**Crystals of three elements: formation energy, volume per atom and net spin moment per atom**

Calculations with PBE+U, carried out in VASP 6.6.1, provide the formation energy, volume per atom and net spin moment per atom of the 20 crystals of three elements listed in the table below. Unlike the other columns, the mean atomic mass is not calculated but is determined by the formula alone.

```
crystal              formation energy (eV/atom)  mean atomic mass (u)  volume per atom (Å³)  net moment per atom (μB)
GdNi4B4 (P4_2/nmc)                        -0.41                 48.36                  10.1                      0.80
EuGdB12 (Fm-3m)                           -0.45                 31.35                  10.1                      0.02
Cr2SeO6 (P4_2/mnm)                        -1.74                 31.00                  10.2                      0.00
NiSO3 (Pnma)                              -1.47                 27.75                  10.8                      0.00
LiCo2F6 (P4_2nm)                          -2.50                 26.53                  11.2                      0.11
Ni3AuO4 (P4_2mc)                          -0.50                 54.63                  11.5                      0.00
NiCu2F5 (C2/c)                            -1.85                 35.10                  12.1                      0.38
V4Pb3O13 (R3m)                            -2.08                 51.67                  13.4                      0.00
EuNbF7 (P2_1/m)                           -3.69                 41.98                  13.9                      0.78
VAg5F8 (C2/m)                             -1.77                 53.02                  16.5                      0.14
V2CdF12 (I-42d)                           -2.77                 29.48                  17.0                      0.00
NiHg2F4 (Imma)                            -1.66                 76.55                  17.1                      0.29
K2V3O8 (P4bm)                             -2.45                 27.62                  17.2                      0.08
Gd4Ir9Ge5 (R-3m)                          -0.69                151.23                  17.8                      1.58
Gd3GaCo3 (Cmcm)                           -0.28                102.61                  19.5                      2.92
Gd2Co3Sn5 (Ibam)                          -0.34                108.48                  20.7                      1.37
CsMnO2 (Cmce)                             -1.78                 54.96                  21.0                      1.00
Eu2Ir3Pb5 (Cmc2_1)                        -0.15                191.66                  24.7                      1.42
EuIn2As2 (P6_3/mmc)                       -0.62                106.29                  29.0                      1.40
Eu8Ga3Co (P6_3mc)                         -0.15                123.65                  32.0                      4.89
```

A tendency can be observed for the mean atomic mass to be higher in crystals whose volume per atom is larger, though not without exceptions. K2V3O8 departs from this tendency: its volume per atom is larger than that of GdNi4B4 (17.2 Å³ against 10.1 Å³), yet its mean atomic mass is lower (27.62 u against 48.36 u).